**Elastic constant C33, volume per atom, density of states near the Fermi level and longitudinal speed of sound for crystals of space group P4/mmm, as calculated**

The following table holds 14 crystals of space group P4/mmm. For each of them the elastic constant C33, volume per atom, density of states near the Fermi level and longitudinal speed of sound were calculated with r2SCAN, and the program used was the unnamed code.

```
crystal    C33 (GPa)  volume per atom (Å³)  DOS within 0.2 eV of the Fermi level (states/eV per atom)  longitudinal speed of sound (km/s)
NbW3           489.0                  16.3                                                        0.4                                5.24
ZnPt           235.6                  14.2                                                        0.2                                4.38
TaRhRu2        411.8                  14.5                                                        0.9                                5.93
HfZn2Ge        161.8                  16.1                                                        0.3                                4.44
Ti2Pb2O5        95.6                  13.9                                                        0.3                                4.86
TaNbV2C4       670.4                  10.2                                                        0.5                                8.37
TaAlPt2        272.3                  15.2                                                        0.6                                4.40
NiRuSi4        233.6                  13.9                                                        0.3                                6.65
V2AlFe3        290.5                  11.6                                                        0.6                                7.13
WMoSi2Ge2      466.9                  14.2                                                        0.1                                6.85
Ti4CN3         601.1                   9.6                                                        0.4                               10.34
NbWSi4         491.1                  14.0                                                        0.2                                7.55
Nb2SiC         444.0                  14.1                                                        0.5                                7.39
GaNi5P         319.0                  11.3                                                        0.2                                6.40
```

Crystals with a higher elastic constant C33 mostly have a higher longitudinal speed of sound as well. NbW3 and V2AlFe3 go against this. Although NbW3 has the higher elastic constant C33 of the two (489.0 GPa and 290.5 GPa), its longitudinal speed of sound of 5.24 km/s is lower than the 7.13 km/s of V2AlFe3. Of the crystals in the table, 3 contain carbon. Their mean elastic constant C33 is 571.8 GPa, while that of the others is 315.2 GPa.